**Values of effective electron mass and minimum direct gap in crystals that contain caesium**

The table covers 9 crystals that contain caesium. Their effective electron mass and minimum direct gap were obtained from calculations with r2SCAN in VASP.

| crystal | electron mass (mₑ) | minimum direct gap (eV) |
|---|---|---|
| Cs3K2AgSb2 (R-3m) | 0.2 | 1.82 |
| CsLuS2 (R-3m) | 0.4 | 3.14 |
| CsCuMoS4 (F-43m) | 1.1 | 1.70 |
| CsMgBiH6 (P3m1) | 0.9 | 3.43 |
| Cs2S3 (Cmc2_1) | 0.7 | 1.74 |
| CsRbPb2Br6 (P4/mmm) | 0.2 | 2.03 |
| Cs2NaYF6 (Fm-3m) | 0.5 | 8.10 |
| Cs3CuS (P6_3/mmc) | 0.6 | 2.02 |
| CsPbICl2 (P4/mmm) | 0.2 | 1.90 |

Effective electron mass and minimum direct gap show no consistent trend with respect to each other here. Of the entries, 4 contain sulfur. Their mean effective electron mass is 0.7 mₑ, compared with 0.4 mₑ for the remainder.